# Calculated density and volume per atom for crystals that contain beryllium

This table holds calculated density and volume per atom for 12 crystals that contain beryllium. The method is PBE, and the program is VASP. The mean atomic mass is read off the formula. It is not an output of the calculations.

```
crystal	density (g/cm³)	volume per atom (Å³)	mean atomic mass (u)
BeAu2S2 (Immm)	9.51	16.3	93.4
Zn2BeTe3 (P6_3mc)	5.30	27.3	87.1
BeSn2S3 (P4/mmm)	4.69	20.2	57.1
Be3CdSe4 (P-4m2)	4.71	20.1	56.9
Be2SbP3 (Cmmm)	3.94	16.3	38.8
Be4Br3F2 (P6/mmm)	2.04	28.4	34.9
Zn2BeO3 (P3m1)	4.93	10.5	31.3
Mg2BeSeO2 (P-4m2)	3.47	13.4	28.1
BeS (Pbam)	2.31	14.8	20.5
Be3Al2 (C2/m)	1.72	15.6	16.2
NaBe (CsCl type)	1.37	19.3	16.0
BeC (P-1)	2.60	6.7	10.5
```

Crystals with a higher mean atomic mass mostly have a higher density too. Compare BeSn2S3 and Zn2BeO3. The mean atomic mass of BeSn2S3 is higher, 57.1 u against 31.3 u, but its density is lower: 4.69 g/cm³ against 4.93 g/cm³.

The atoms of BeSn2S3 are heavier, yet BeSn2S3 is the less dense of the two. The reason is volume: each atom takes up 20.2 Å³ in BeSn2S3, against 10.5 Å³ in Zn2BeO3. Density is mean atomic mass over volume per atom, so the extra room outweighs the extra mass. Split the table: 3 crystals contain sulfur. Their mean density is 5.50 g/cm³, against 3.34 g/cm³ for the rest. The density ranges from 1.37 g/cm³ for NaBe up to 9.51 g/cm³ for BeAu2S2.